Log entry: band gaps of crystals that contain oxygen

Table of band gaps for 12 crystals that contain oxygen. The calculations were done in VASP with TPSS. All geometries had been relaxed with r2SCAN before this step. Mean atomic mass comes straight from the formula, not from the calculations.

```
crystal    structure  band gap (eV)  mean atomic mass (u)
PtGeO2          R-3m            0.0                 74.93
Hf2NbIrO8       Cmm2            0.6                 64.17
NaWO2           R-3m            0.0                 59.71
TaNbO4          Pmmm            0.0                 56.31
LaYIn2O6      P4/mmm            1.8                 55.35
TaNbO5        Pmc2_1            2.8                 50.55
BaTiSO2       P4/mmm            0.7                 49.85
HgSO4         Pmn2_1            1.6                 49.44
ZrO2            C2/m            4.5                 41.07
Mg2Cu3O5        Imm2            0.0                 31.92
Al6WO12          R-3            3.1                 28.30
AlPO4         P6_422            6.1                 20.33
```

There is a general tendency for a higher mean atomic mass to come with a smaller band gap. Compare LaYIn2O6 with Mg2Cu3O5: mean atomic mass is 55.35 u and 31.92 u, band gap is 1.8 eV and 0.0 eV. So LaYIn2O6 has the higher mean atomic mass but the larger band gap.